A look at the defect formation energy and maximum shift of a host atom of hydrogen interstitials in crystals that contain nitrogen

I ran SevenNet-l3i5 calculations in SevenNet 0.13.0 for 17 hydrogen interstitials in crystals that contain nitrogen, and the table collects the resulting defect formation energy and maximum shift of a host atom.

```
crystal     crystal structure                            defect  defect formation energy (eV)  max. shift of a host atom (Å)
GaInN2                   P3m1  H interstitial, cell of 37 atoms                           0.3                          0.526
MoN                    P6_3mc  H interstitial, cell of 33 atoms                           1.8                          0.132
BN                   wurtzite  H interstitial, cell of 37 atoms                           1.9                          0.402
TiVCN                     R3m  H interstitial, cell of 29 atoms                           1.3                          0.189
Ga3In5N8                  P-4  H interstitial, cell of 33 atoms                           0.5                          0.226
Ti2AlN               P6_3/mmc  H interstitial, cell of 33 atoms                           0.1                          0.083
ZrHfCrN3                 P3m1  H interstitial, cell of 25 atoms                           1.3                          0.307
Hf3TiN4                 Pm-3m  H interstitial, cell of 33 atoms                           1.3                          0.231
BeSiN2                  I-42d  H interstitial, cell of 33 atoms                           1.4                          0.353
SiGe5N8                    Pm  H interstitial, cell of 29 atoms                           0.7                          0.307
YSc2Al3N6                  C2  H interstitial, cell of 37 atoms                           1.1                          0.289
TiMo7N8                  P3m1  H interstitial, cell of 33 atoms                           1.6                          0.130
Ti2N                 P4_2/mnm  H interstitial, cell of 25 atoms                          −0.1                          0.039
Ga3AlN4                 P-43m  H interstitial, cell of 33 atoms                           1.6                          0.184
ZrN                 rock salt  H interstitial, cell of 33 atoms                           1.2                          0.151
Sc4Al3InN8               C2/m  H interstitial, cell of 49 atoms                           0.7                          0.288
ZrHfN2                   C2/m  H interstitial, cell of 33 atoms                           1.2                          0.130
```

The maximum shifts of a host atom range from 0.039 Å for the H interstitial in Ti2N up to 0.526 Å for the H interstitial in GaInN2. Here the maximum shift of a host atom and the defect formation energy appear to go their own ways. The 5 crystals that contain titanium have a mean maximum shift of a host atom of 0.134 Å, the others one of 0.275 Å.